All values in the table were calculated with WC using GPAW. They cover the maximum gap near the Fermi level and maximum atomic spin moment of 12 point defects in crystals that contain oxygen. Before these calculations, all structures were relaxed with PBEsol.

```
crystal     crystal structure                                      defect  max. gap near the Fermi level (eV)  max. spin moment of an atom (μB)
MgV2O6                   C2/m                                     16.7% N                                1.01                              0.29
Al3GaO6                    R3                  Cd-doped, cell of 40 atoms                                4.07                              0.10
AlGaCu2O4               P-3m1                Ga vacancy, cell of 31 atoms                                1.49                              0.20
GaInO3                    R3c                                      25% Zn                                1.54                              0.10
SiGeO4                 C222_1                  Bi-doped, cell of 24 atoms                                3.19                              0.17
ScZnGaO4                  R3m                  Cd-doped, cell of 28 atoms                                2.00                              0.09
NaMnO2                    P-1                Mn vacancy, cell of 31 atoms                                0.48                              3.38
Al2Cd3SnO8                 Cm  Cd vacancy (site 2 of 3), cell of 27 atoms                                0.89                              0.17
MoO3                   P2_1/c                  La-doped, cell of 32 atoms                                0.91                              0.50
AlGaO3                    R32                  Hg-doped, cell of 40 atoms                                2.68                              0.18
CsAlO2                  Fd-3m                  Sn-doped, cell of 32 atoms                                2.78                              0.16
Na3In2CoO6               C2/m                                     16.7% N                                0.35                              0.57
```

The largest maximum atomic spin moment belongs to the Mn vacancy in NaMnO2 and the smallest maximum atomic spin moment to Cd-doped ScZnGaO4. Maximum atomic spin moment and maximum gap near the Fermi level mostly move in opposite directions in this set. The trend does not hold for Bi-doped SiGeO4 compared with GaInO3 with 25% Zn. With a maximum atomic spin moment of 0.17 μB against 0.10 μB, Bi-doped SiGeO4 still has the larger maximum gap near the Fermi level, 3.19 eV against 1.54 eV.